Films that contain oxygen and their calculated minimum direct gap and electron affinity

For 15 films that contain oxygen, the minimum direct gap and electron affinity given in the table were obtained from r2SCAN calculations performed with the unnamed code. The geometries were taken from earlier relaxations performed with PBEsol.

```
crystal             crystal structure    film  minimum direct gap (eV)  electron affinity (eV)
LaCoO3(11-20)                    R-3c   5.4 Å                     0.49                     4.4
Ag2O(111)                       Pn-3m   8.2 Å                     0.79                     4.4
SnO2(001)                      rutile   8.0 Å                     1.13                     5.6
ZrTiPb2O6(010)                   Amm2   4.0 Å                     1.77                     3.4
In2Ag3BiO6(010)                  C2/m  10.2 Å                     1.99                     3.3
MgZn3O4(010)                       Cm   8.1 Å                     2.19                     3.9
TiSiN2O(010)                       Cc  11.6 Å                     2.21                     3.2
ScZnInO4(11-20)                   R3m   8.5 Å                     2.39                     3.2
Na2PbO2(010)               P2_12_12_1  13.5 Å                     2.61                     1.6
Ca3CdO4(110)                   P4/mmm   4.8 Å                     2.66                     1.9
Cd2H2BrClO2(11-20)               P3m1   9.2 Å                     3.28                     3.9
CdTiO3(10-11)                     R-3  13.0 Å                     3.42                     3.1
Mg3ZnO4(110)                   P4/mmm   6.3 Å                     3.59                     2.0
Sr2ZrHfO6(100)                   I4/m   5.7 Å                     4.42                     1.3
HfSiO4(100)                    Pmn2_1   6.0 Å                     4.58                     2.9
```

The minimum direct gap ranges from 0.49 eV for LaCoO3(11-20) to 4.58 eV for HfSiO4(100). The minimum direct gap tends to decrease as the electron affinity increases, so that crystals whose electron affinity is larger mostly show a smaller minimum direct gap.

Not all pairs follow the trend. For Cd2H2BrClO2(11-20), the electron affinity is larger than for TiSiN2O(010) (3.9 eV against 3.2 eV), while the minimum direct gap of Cd2H2BrClO2(11-20) (3.28 eV) is larger than that of TiSiN2O(010) (2.21 eV). Another case of this kind is CdTiO3(10-11), whose electron affinity of 3.1 eV exceeds the 1.6 eV of Na2PbO2(010), yet whose minimum direct gap of 3.42 eV is larger than the corresponding 2.61 eV.